### Band gap and formation energy of crystals that contain oxygen: calculated values

Listed below are 9 crystals that contain oxygen together with their band gap and formation energy. These quantities were computed with PBEsol, and the calculations were run in GPAW.

```
crystal    structure  band gap (eV)  formation energy (eV/atom)
NbSnPb2O6       I4mm          0.000                     −1.7279
K2ZnCdO3        P2_1          0.984                     −1.2803
WTeO6           Pmm2          0.000                     −1.4866
LaTiAl2O6      P-3m1          0.000                     −2.8857
SrSn2PbO6     P4/mmm          1.404                     −1.8602
LaMgScO4        Aem2          3.453                     −3.1375
Zr2InTlO6       Amm2          2.759                     −2.3020
BaY2CoO5        Immm          0.000                     −2.8031
WPbO4          P2_13          4.409                     −1.8983
```

No evident connection between the band gap and the formation energy can be discerned in these data.

These calculations make no statement about whether the crystals can all be obtained, and certain of them are known only as computed structures.